# Crystals that contain nitrogen: volume per atom and formation energy

Here are calculated values for 13 crystals that contain nitrogen, covering volume per atom and formation energy, obtained with PBEsol using VASP 6.6.1.

```
crystal             volume per atom (Å³)  formation energy (eV/atom)
Zr2HfN3 (P6_3/mmc)                 11.65                       −1.93
HfTiN2 (R3m)                       13.08                       −1.58
YSc2GaN4 (Cm)                      11.55                       −1.49
Hf3VC2N2 (R3m)                     11.02                       −1.32
ZrHfSiN (R3m)                      14.98                       −1.20
Ti3InN (Pm-3m)                     14.30                       −1.00
Al4Ga4PN7 (Cm)                     11.89                       −0.86
TaSeN (P2_1/c)                     14.35                       −0.80
CaLiN (Pnma)                       13.96                       −0.74
AlGa3PN3 (Cm)                      13.15                       −0.52
GaIn7N8 (Pmm2)                     14.96                       −0.07
SiGeSn4N8 (Pm)                     14.74                       −0.06
GaIn3As2N2 (P-4m2)                 19.91                        0.05
```

Crystals with a higher formation energy tend to have a larger volume per atom as well, though the trend is not strict. This does not hold for AlGa3PN3 and ZrHfSiN: the formation energy of AlGa3PN3 is higher (−0.52 eV/atom compared with −1.20 eV/atom), but its volume per atom is smaller, 13.15 Å³ against 14.98 Å³.

Averaged over the 4 entries that contain hafnium, the formation energy is −1.51 eV/atom, while the remaining crystals average −0.61 eV/atom. The formation energy is highest for GaIn3As2N2, at 0.05 eV/atom, and lowest for Zr2HfN3, at −1.93 eV/atom.